Here we report calculated maximum atomic spin moment and maximum gap near the Fermi level for 18 point defects in crystals that contain sodium. All values come from HSE06@PBE calculations run in GPAW. Structural relaxation was carried out separately, with PBEsol, ahead of these calculations.

```
crystal        crystal structure                                                                     defect  max. spin moment of an atom (μB)  max. gap near the Fermi level (eV)
Na3LiI4                    P-43m                                                 Cd-doped, cell of 32 atoms                               0.2                                 3.0
NaI                    rock salt                                           I interstitial, cell of 33 atoms                               0.2                                 2.3
Na2LiN3O6                   Imm2                                               Na vacancy, cell of 23 atoms                               0.2                                 2.2
Na2AlGaO4                     Pc                                               Ga vacancy, cell of 31 atoms                               0.4                                 2.8
NaBF4                       Cmcm                                  F vacancy (site 2 of 2), cell of 35 atoms                               0.1                                 6.0
NaLiAsPN4                    I-4                                                  O-doped, cell of 32 atoms                               0.2                                 2.4
NaAgF2                        Pm                                                                    8.33% O                               0.4                                 1.8
NaCl                   rock salt                                               Cl vacancy, cell of 53 atoms                               0.0                                 4.7
KNaI2                       R-3m                                                 Te-doped, cell of 28 atoms                               0.3                                 2.7
Na3BiO4                     Cmmm                             25% N, −0.8% biaxial strain in the (001) plane                               0.3                                 1.5
NaLi4F5                   I4/mmm                                                 Zn-doped, cell of 50 atoms                               0.4                                 6.6
NaAs3H2O9                    P-1                                 As vacancy (site 1 of 3), cell of 29 atoms                               0.6                                 3.0
NaAlH2CO5                   Imma                                                  P-doped, cell of 40 atoms                               0.3                                 2.6
NaClO3                    P2_1/m                                                 Se-doped, cell of 30 atoms                               0.2                                 4.7
NaNO2                       Imm2                                                  W-doped, cell of 32 atoms                               0.1                                 2.0
K4NaCl5                     I4/m                                           H interstitial, cell of 31 atoms                               0.2                                 3.8
NaH                       I4/mmm  H interstitial, +0.5% biaxial strain in the (001) plane, cell of 33 atoms                               0.1                                 2.4
NaAl3H6Se2O14               R-3m                                                H vacancy, cell of 25 atoms                               0.4                                 2.7
```

- The maximum gap near the Fermi level is largest for Zn-doped NaLi4F5 (6.6 eV) and smallest for Na3BiO4 with 25% N (1.5 eV).
- We find no clear relation between the maximum gap near the Fermi level and the maximum atomic spin moment in this table.
- Splitting the table, we find a mean maximum gap near the Fermi level of 4.8 eV for the 3 crystals that contain fluorine and of 2.9 eV for all others.